## Volume per atom and density across a set of crystals that contain copper

Here we look at 7 crystals that contain copper. For each one, the volume per atom and density were computed with PW91, using SIESTA, and the results are collected in the table.

```json
[
  {"crystal": "TiCu (P4/nmm)", "volume per atom (Å³)": 14.322, "density (g/cm³)": 6.46},
  {"crystal": "InCu (P4/mmm)", "volume per atom (Å³)": 17.979, "density (g/cm³)": 8.24},
  {"crystal": "GaCuAsBr (I2_12_12_1)", "volume per atom (Å³)": 25.139, "density (g/cm³)": 4.76},
  {"crystal": "Cu6PtRh (P-6m2)", "volume per atom (Å³)": 12.727, "density (g/cm³)": 11.08},
  {"crystal": "Cu6RhIr (P-6m2)", "volume per atom (Å³)": 12.599, "density (g/cm³)": 11.14},
  {"crystal": "ZnCu2SnSe2S2 (C2)", "volume per atom (Å³)": 22.263, "density (g/cm³)": 4.97},
  {"crystal": "Cu3Pd3Sn2 (R-3m)", "volume per atom (Å³)": 15.600, "density (g/cm³)": 9.94}
]
```

Sort the rows by volume per atom and the density mostly drops as you go, so a larger volume per atom usually means a lower density. InCu and TiCu run against this tendency. InCu has the larger volume per atom of the two (17.979 Å³ and 14.322 Å³), while its density is higher (8.24 g/cm³ and 6.46 g/cm³). Why is InCu denser than TiCu when its atoms take up more room? The answer is atomic mass: the average atom in InCu weighs 89.18 u, while in TiCu it weighs 55.71 u. Of all the crystals listed, GaCuAsBr has the largest volume per atom and Cu6RhIr the smallest volume per atom, with 25.139 Å³ and 12.599 Å³.